Computed minimum direct gaps of crystals that contain gallium

This table holds minimum direct gaps of 10 crystals that contain gallium. None of it is measured. I calculated everything with PBEsol in GPAW 26.7.0. I relaxed all crystal structures with HSE06 before these calculations. The mean atomic mass is not a calculated result. It follows from the formula.

| crystal | structure | mean atomic mass (u) | minimum direct gap (eV) |
|---|---|---|---|
| GaBiSO6 | P312 | 45 | 2.42 |
| Ga3SbN2 | Cmc2_1 | 60 | 1.13 |
| GaAsO3 | R3m | 39 | 3.03 |
| GaHO2 | Pnma | 26 | 3.55 |
| Al2Ga3As5 | Imm2 | 64 | 0.97 |
| GaInS2 | R3m | 62 | 1.26 |
| Al4GaAsP4 | Cm | 38 | 1.78 |
| Al3GaP4 | Amm2 | 34 | 1.51 |
| TaGaO4 | P2/c | 52 | 3.53 |
| Zn2GaAgSe4 | I-42m | 78 | 0.62 |

The minimum direct gap is largest for GaHO2, with 3.55 eV, and smallest for Zn2GaAgSe4, with 0.62 eV. Where the mean atomic mass is higher, the minimum direct gap is mostly smaller. One exception: TaGaO4 has a higher mean atomic mass than Al3GaP4, 52 u against 34 u, but its minimum direct gap is larger, 3.53 eV against 1.51 eV. Mean minimum direct gap: 3.13 eV for the 4 crystals that contain oxygen, 1.21 eV for the rest.